The table lists transverse speed of sound and elastic constant C44 for 9 crystals of space group P-3m1, calculated with PET-OMat-S in UPET. Mean atomic masses are listed for reference. They follow from the formula alone.

| crystal | mean atomic mass (u) | transverse speed of sound (km/s) | C44 (GPa) |
|---|---|---|---|
| CaAl2C2 | 23.6 | 5.916 | 101.35 |
| CrMo3N4 | 49.5 | 4.757 | 203.59 |
| Ti2TaC2N | 52.5 | 4.442 | 180.80 |
| YIn2N3 | 60.1 | 3.393 | 74.38 |
| Mg3Sb2 | 63.3 | 1.913 | 13.94 |
| Zr2Nb4C3 | 65.6 | 2.970 | 38.86 |
| ZrHfTaN3 | 82.1 | 3.111 | 169.20 |
| MnCuTe2 | 93.4 | 1.296 | 11.52 |
| BaCaLi2Bi2 | 101.5 | 2.021 | 23.03 |

Of all entries, CrMo3N4 has the highest elastic constant C44 (203.59 GPa) and MnCuTe2 the lowest elastic constant C44 (11.52 GPa). Crystals with a higher transverse speed of sound mostly have a higher elastic constant C44 as well. CaAl2C2 and Ti2TaC2N go against this. The transverse speed of sound is 5.916 km/s for CaAl2C2 and 4.442 km/s for Ti2TaC2N, while the elastic constant C44 is 101.35 GPa for CaAl2C2 and 180.80 GPa for Ti2TaC2N, so CaAl2C2 has the lower elastic constant C44 despite its higher transverse speed of sound. A mean elastic constant C44 of 156.99 GPa holds for the 4 crystals that contain nitrogen, compared with 37.74 GPa for the others.

Keep in mind that these calculations say nothing about whether every crystal here can actually be made. Some exist only on paper.